Listed here are 8 point defects in crystals that contain oxygen with their change in volume per atom and distance to the site's neighbours, all calculated with PBEsol using VASP 6.6.1.

```
crystal	crystal structure	defect	change in volume (%)	mean distance to neighbours (Å)
Ba2LaCu3O7	Pmmm	14.3% N	1.195	1.9119
ZnCdO2	P3m1	4.17% N	-0.081	1.9693
Cu2O	Pn-3m	F-doped, cell of 24 atoms	3.012	1.9966
LiPb2BiO6	R3	Ta-doped, cell of 30 atoms	-0.003	2.0137
RhO2	rutile	25% F	5.283	2.1075
Ti2NbWO8	Pm	6.25% F	0.828	2.1319
Hf2CO	R-3m	25% N	-1.067	2.2222
Sr2HfRuO6	I4/m	16.7% Cl	17.163	2.6275
```

The largest distance to the site's neighbours in the table belongs to Sr2HfRuO6 with 16.7% Cl, at 2.6275 Å, and the smallest to Ba2LaCu3O7 with 14.3% N, at 1.9119 Å. Judged from this table, distance to the site's neighbours and change in volume per atom are not related in any obvious manner.